### Maximum shift of a host atom, outward shift of the neighbours and defect formation energy of point defects in crystals that contain arsenic

The table lists maximum shift of a host atom, outward shift of the neighbours and defect formation energy for 16 point defects in crystals that contain arsenic. All values were calculated with PET-OMat-S+D3(BJ) in UPET.

| crystal | crystal structure | defect | max. shift of a host atom (Å) | mean outward shift of neighbours (Å) | defect formation energy (eV) |
|---|---|---|---|---|---|
| AgHgAsS3 | Cc | Ag vacancy, cell of 35 atoms | 0.190 | -0.07 | 0.6 |
| AlInSbAs | Pmm2 | As-on-In antisite, cell of 32 atoms | 0.071 | -0.02 | 1.2 |
| In5SbAs2P2 | R3m | In vacancy (site 5 of 5), cell of 29 atoms | 0.639 | -0.56 | 1.3 |
| InAs | zinc blende | As vacancy, cell of 31 atoms | 0.268 | -0.27 | 1.9 |
| Ga4Sb2AsP | Pm | P-on-Ga antisite (site 1 of 4), cell of 32 atoms | 0.137 | 0.01 | 1.9 |
| AlIn5As5P | Cm | Al-on-As antisite (site 5 of 5), cell of 24 atoms | 0.075 | 0.03 | 2.2 |
| Li4ZnCd3As4 | P-43m | As vacancy, cell of 23 atoms | 0.447 | -0.02 | 2.2 |
| Ca2Mg4Bi3As | P3m1 | Bi vacancy (site 3 of 3), cell of 29 atoms | 0.357 | -0.11 | 2.4 |
| AlGa2InAs4 | R3m | In vacancy, cell of 31 atoms | 0.471 | -0.43 | 2.5 |
| AlGaIn2As4 | Pmm2 | In-on-As antisite (next to 2 Al and 2 Ga), cell of 32 atoms | 0.210 | 0.15 | 2.6 |
| AlGa5As6 | R3 | Al-on-As antisite (site 4 of 4), cell of 24 atoms | 0.112 | 0.04 | 2.6 |
| Ga3As2P | P3m1 | As vacancy (site 2 of 2), +0.5% biaxial strain in the (0001) plane, cell of 23 atoms | 0.430 | -0.17 | 3.0 |
| AlIn4As5 | R3m | In vacancy (site 1 of 4), cell of 29 atoms | 0.508 | -0.38 | 3.1 |
| AlGa2As3 | P3m1 | Ga vacancy (site 1 of 2), cell of 23 atoms | 0.307 | -0.19 | 3.2 |
| Al5AsP4 | I-4 | Al-on-As antisite, cell of 40 atoms | 0.139 | 0.13 | 3.9 |
| Al4Ga2As3P3 | Pm | Al vacancy (site 1 of 4), cell of 23 atoms | 0.371 | -0.15 | 4.3 |

No crystal in the table exceeds the In-on-As antisite in AlGaIn2As4 in outward shift of the neighbours, at 0.15 Å. None falls below the In vacancy in In5SbAs2P2, at -0.56 Å. Sort the rows by maximum shift of a host atom, and the outward shift of the neighbours mostly falls. Exceptions exist. Take the In-on-As antisite in AlGaIn2As4: its maximum shift of a host atom, 0.210 Å, is larger than that of the As-on-In antisite in AlInSbAs, 0.071 Å. Yet its outward shift of the neighbours, 0.15 Å, is larger than that of the As-on-In antisite in AlInSbAs, -0.02 Å. The energies are for neutral defects, with atoms exchanged with the pure elements.